### Crystals of three elements: formation energy, density, density of states near the Fermi level and volume per atom

Calculations with LDA in SIESTA provided the formation energy, density, density of states near the Fermi level and volume per atom for the 9 crystals of three elements in the following table.

```
crystal         structure  formation energy (eV/atom)  density (g/cm³)  DOS within 0.2 eV of the Fermi level (states/eV per atom)  volume per atom (Å³)
HfTa2O6            I4/mmm                     -3.2345            11.68                                                       0.94                  10.1
RbAgF3   cubic perovskite                     -2.1536             5.34                                                       0.26                  15.6
Al4AsN3              P3m1                     -1.3024             3.62                                                       0.16                  12.9
RuBiO3               P4mm                     -1.1592             9.67                                                       0.55                  12.3
Sc3RuC4              Immm                     -0.6037             5.36                                                       0.33                  11.0
CoPdSi2              P2_1                     -0.5357             7.70                                                       0.41                  11.9
LiIn2Rh           Heusler                     -0.4682             8.66                                                       0.36                  16.3
InAlSb2              R-3m                     -0.0177             6.38                                                       0.57                  25.1
InNiSn               P3m1                      0.0274             8.59                                                       0.42                  18.8
```

Crystals with a higher density mostly have a higher density of states near the Fermi level as well. One case against the tendency: LiIn2Rh, with a higher density than InAlSb2 (8.66 g/cm³ against 6.38 g/cm³), has a density of states near the Fermi level of 0.36 states/eV per atom, which is lower than the 0.57 states/eV per atom of InAlSb2. The density of states near the Fermi level ranges from 0.16 states/eV per atom for Al4AsN3 to 0.94 states/eV per atom for HfTa2O6.